This table holds volume per atom and elastic constant C11 for 9 crystals of space group I4mm, each obtained from PBEsol calculations run in VASP 6.6.1.

| crystal | volume per atom (Å³) | C11 (GPa) |
|---|---|---|
| SnPb2Se2S | 26.803 | 94.60 |
| MnFeCo | 10.914 | 231.87 |
| HfGeN2O | 15.151 | 169.68 |
| KNa2AuO2 | 18.194 | 73.58 |
| TaWGe | 15.945 | 311.81 |
| Ba2Ca2BiSbS | 34.661 | 88.29 |
| CoNiCu | 10.700 | 365.40 |
| HfTi2N2O | 10.192 | 464.36 |
| TiAlCo | 13.251 | 259.84 |

A larger volume per atom tends to go with a lower elastic constant C11 in this set. Compare TaWGe with MnFeCo: volume per atom 15.945 Å³ and 10.914 Å³, elastic constant C11 311.81 GPa and 231.87 GPa. Here the larger volume per atom comes with the higher elastic constant C11.